The table lists the surface energy and mean nearest-neighbour distance of 8 films with (0001) faces. All values were calculated with MACE-MPA-0 in MACE.

<table>
<tr><th>crystal</th><th>crystal structure</th><th>film</th><th>surface energy (J/m²)</th><th>mean nearest-neighbour distance (Å)</th></tr>
<tr><td>SiO2(0001)</td><td>P3_121</td><td>16.4 Å</td><td>2.18</td><td>1.611</td></tr>
<tr><td>TiZnO3(0001)</td><td>R-3</td><td>18.4 Å</td><td>0.64</td><td>1.911</td></tr>
<tr><td>Sn3N4(0001)</td><td>P6_3/m</td><td>6.9 Å</td><td>1.26</td><td>2.073</td></tr>
<tr><td>TiNiO3(0001)</td><td>R-3</td><td>4.6 Å</td><td>1.91</td><td>1.830</td></tr>
<tr><td>Ti3Al(0001)</td><td>P6_3/mmc</td><td>4.6 Å</td><td>1.75</td><td>2.721</td></tr>
<tr><td>Tb(0001)</td><td>hcp</td><td>5.8 Å</td><td>0.76</td><td>3.350</td></tr>
<tr><td>Co(0001)</td><td>hcp</td><td>12.1 Å</td><td>2.27</td><td>2.444</td></tr>
<tr><td>GeO2(0001)</td><td>P3_221</td><td>11.4 Å</td><td>0.43</td><td>1.756</td></tr>
</table>

The highest surface energy here is 2.27 J/m², for Co(0001). The lowest is 0.43 J/m², for GeO2(0001). These data show no clear trend of surface energy with mean nearest-neighbour distance.